Crystals of space group I-42m and their calculated Poisson's ratio, minimum optical phonon frequency and basal-plane lattice thermal conductivity at 300 K

Calculations with PET-OMAD-S in UPET supply the Poisson's ratio, minimum optical phonon frequency and basal-plane lattice thermal conductivity at 300 K of the 13 crystals of space group I-42m shown below.

| crystal | Poisson's ratio | min. optical phonon at Γ (cm⁻¹) | basal-plane lattice thermal conductivity at 300 K (W/(m K)) |
|---|---|---|---|
| CdAg2GeSe4 | 0.3766 | 27.84 | 0.7 |
| CdAg2SiSe4 | 0.3749 | 33.83 | 0.6 |
| AlAgHg2Se4 | 0.3658 | 21.27 | 0.6 |
| MgAg2SnS4 | 0.3599 | 46.94 | 1.6 |
| Mg2AlAgSe4 | 0.3594 | 45.56 | 2.5 |
| Cu3SbTe4 | 0.3587 | 51.39 | 3.3 |
| TlCd2AgSe4 | 0.3573 | 39.31 | 3.6 |
| Zn2AlAgSe4 | 0.3292 | 48.01 | 3.9 |
| Zn2AlCuS4 | 0.3164 | 85.95 | 14.3 |
| In4SbAsP2 | 0.2939 | 52.88 | 14.5 |
| Al4SbAsP2 | 0.2773 | 97.65 | 33.4 |
| Al4As3P | 0.2759 | 94.12 | 41.8 |
| Ga4SbAsP2 | 0.2519 | 80.37 | 24.4 |

Of the crystals in the table, Al4SbAsP2 has the highest minimum optical phonon frequency, at 97.65 cm⁻¹, and AlAgHg2Se4 the lowest, at 21.27 cm⁻¹. Taken as a whole, the table shows a higher minimum optical phonon frequency for crystals whose basal-plane lattice thermal conductivity at 300 K is higher. Compare TlCd2AgSe4 and MgAg2SnS4: the basal-plane lattice thermal conductivity at 300 K is higher for TlCd2AgSe4 (3.6 W/(m K) against 1.6 W/(m K)), whereas the minimum optical phonon frequency of TlCd2AgSe4 is lower (39.31 cm⁻¹ against 46.94 cm⁻¹). This does not follow the tendency. With respect to basal-plane lattice thermal conductivity at 300 K, Zn2AlCuS4 and In4SbAsP2 are almost alike, at 14.3 W/(m K) and 14.5 W/(m K). With respect to minimum optical phonon frequency, they are not: 85.95 cm⁻¹ against 52.88 cm⁻¹.